**Exercise on crystals of two elements: effective electron mass and band gap**

For this exercise we calculated the effective electron mass and band gap of 11 crystals of two elements with LDA, using GPAW 26.7.0, and collected the results in the table. Before the calculations, all structures were relaxed with a different method, r2SCAN+D3(BJ).

```
crystal  structure  electron mass (mₑ)  band gap (eV)
GaSe           R3m                0.10            0.7
GeSe2         Ibam                0.47            0.7
SO2           Aea2                2.52            2.4
SnSe2         Ibam                0.48            1.1
CuI           P3m1                0.20            1.4
SiBr4       P2_1/c                0.55            3.8
GeBr4       P2_1/c                1.57            2.7
SiP2          Pbam                0.31            1.1
TeBr          C2/m                0.26            0.5
TeSe11          C2                0.17            0.7
BrF3        Cmc2_1                1.36            2.0
```

The band gap is largest for SiBr4, at 3.8 eV, and smallest for TeBr, at 0.5 eV. Compare the band gap with the effective electron mass: where one is larger, the other is usually larger too.

A counterexample is found in CuI and GeSe2: 1.4 eV against 0.7 eV in band gap, so CuI has the larger band gap, but 0.20 mₑ against 0.47 mₑ in effective electron mass, so its effective electron mass is smaller. A second exception is GaSe compared with TeBr: the band gap of GaSe is larger (0.7 eV against 0.5 eV), yet its effective electron mass is smaller (0.10 mₑ against 0.26 mₑ).